The Young's modulus, bulk modulus and mean nearest-neighbour distance in this table were calculated for 9 crystals that contain cobalt with EAM. The calculations were run in LAMMPS. Unlike the other columns, the mean atomic mass comes from the formula alone and not from the calculations.

```
crystal               Young's modulus (GPa)  bulk modulus (GPa)  mean atomic mass (u)  mean nearest-neighbour distance (Å)
CoNi6Cu (P4/mmm)                     210.08                 174                    59                                2.492
FeCoNi9Pt (P3m1)                     199.03                 187                    70                                2.477
Co3Ni3Cu2 (Pmm2)                     187.80                 163                    60                                2.490
CoNiPt2 (Cmmm)                       167.86                 224                   127                                2.603
CoNi2Cu6Pt3 (Pmm2)                   154.27                 180                    95                                2.513
FeCo3Ni3Pd2 (P31m)                   147.44                 158                    69                                2.519
Fe2Co2Ni2PdPt (Pmmm)                 144.72                 167                    81                                2.555
Fe2CoNi2Pt3 (Pmmm)                   128.27                 193                   109                                2.538
Ti2TaCo3 (Cm)                        120.30                 146                    76                                2.608
```

CoNi6Cu shows the highest Young's modulus in the table (210.08 GPa), while the lowest belongs to Ti2TaCo3 (120.30 GPa). Crystals with a higher Young's modulus mostly have a smaller mean nearest-neighbour distance. CoNiPt2 goes against this trend. Its Young's modulus is higher than that of FeCo3Ni3Pd2, 167.86 GPa against 147.44 GPa. Yet its mean nearest-neighbour distance is larger, 2.603 Å against 2.519 Å. Averaged over the 3 crystals that contain copper, the Young's modulus is 184.05 GPa, compared with 151.27 GPa for the rest.

The calculations say nothing about whether all of these crystals can be made. A number of them are known only in theory.